Below, 7 crystals that contain tungsten are listed together with their minimum direct gap and mean nearest-neighbour distance. All values were obtained from calculations with PBEsol in VASP 6.6.1.

```
crystal         minimum direct gap (eV)  mean nearest-neighbour distance (Å)
La2WO6 (I-42m)                     4.16                               2.0636
La2WO6 (Ccce)                      3.14                               2.0499
MgHgW2O8 (P2)                      2.54                               1.9018
WMoTeO9 (P3m1)                     1.57                               1.8916
WSeO6 (P2_1)                       1.28                               1.7306
WSb2O6 (Aea2)                      1.16                               1.9385
WMoO6 (P42_12)                     0.46                               1.8195
```

In most cases, the mean nearest-neighbour distance is larger where the minimum direct gap is larger. The tendency is not followed by WMoTeO9 and WSb2O6. Although the minimum direct gap of WMoTeO9 is larger (1.57 eV against 1.16 eV), its mean nearest-neighbour distance is smaller than that of WSb2O6 (1.8916 Å against 1.9385 Å). With 2.0636 Å, the mean nearest-neighbour distance of La2WO6 (I-42m) is the largest in the table. That of WSeO6, 1.7306 Å, is the smallest.